**Surface energy, minimum direct gap, electron affinity and ionisation energy of films with (110) faces**

GPAW 26.7.0 calculations with PBE gave the surface energy, minimum direct gap, electron affinity and ionisation energy of the 10 films with (110) faces set out in the table.

| crystal | crystal structure | film | surface energy (J/m²) | minimum direct gap (eV) | electron affinity (eV) | ionisation energy (eV) |
|---|---|---|---|---|---|---|
| BN(110) | zinc blende | 16.6 Å | 2.78 | 3.01 | 4.167 | 6.7 |
| AlP(110) | zinc blende | 5.8 Å | 0.95 | 0.58 | 5.142 | 5.6 |
| Na2BrF(110) | P4/mmm | 8.4 Å | −0.05 | 4.41 | 2.093 | 6.5 |
| SrTe(110) | rock salt | 11.9 Å | 0.58 | 1.46 | 2.601 | 4.1 |
| LiH(110) | rock salt | 5.7 Å | 0.77 | 3.42 | 0.984 | 4.3 |
| CdPdO2(110) | Pmna | 7.0 Å | 0.86 | 0.54 | 4.803 | 5.2 |
| NaH(110) | rock salt | 6.8 Å | 0.45 | 3.58 | 1.363 | 4.2 |
| CdF2(110) | fluorite | 5.8 Å | 0.52 | 2.85 | 4.514 | 7.2 |
| GaP(110) | zinc blende | 7.8 Å | 0.78 | 1.98 | 3.992 | 5.3 |
| SnSiO4(110) | I4_1/amd | 9.3 Å | 0.95 | 1.79 | 6.089 | 7.9 |

Taken across the table, the crystals with the larger minimum direct gap mostly show the smaller electron affinity. CdF2(110) goes against this: its minimum direct gap is larger than that of SrTe(110) (2.85 eV against 1.46 eV), yet its electron affinity is larger (4.514 eV against 2.601 eV). Minimum direct gap runs from 0.54 eV for CdPdO2(110) up to 4.41 eV for Na2BrF(110).